The electronic permittivity and effective electron mass shown here for 11 crystals with the cubic perovskite structure come from PBEsol calculations run in VASP.

\begin{tabular}{lrr}
\hline
crystal & electronic relative permittivity & electron mass (mₑ) \\
\hline
SrSnO3 & 4.3 & 0.20 \\
CsCdCl3 & 3.6 & 0.24 \\
CsHgF3 & 3.3 & 0.31 \\
CsCdF3 & 2.7 & 0.40 \\
RbCdF3 & 2.5 & 0.42 \\
KCdF3 & 2.3 & 0.45 \\
NaCdF3 & 2.2 & 0.46 \\
LuGaO3 & 5.0 & 0.47 \\
CaHfO3 & 4.5 & 0.49 \\
LiCdF3 & 2.3 & 0.49 \\
ScGaO3 & 7.1 & 0.66 \\
\hline
\end{tabular}

The highest electronic permittivity in the table belongs to ScGaO3 (7.1), the lowest to NaCdF3 (2.2). No clear relation between effective electron mass and electronic permittivity can be seen in this table.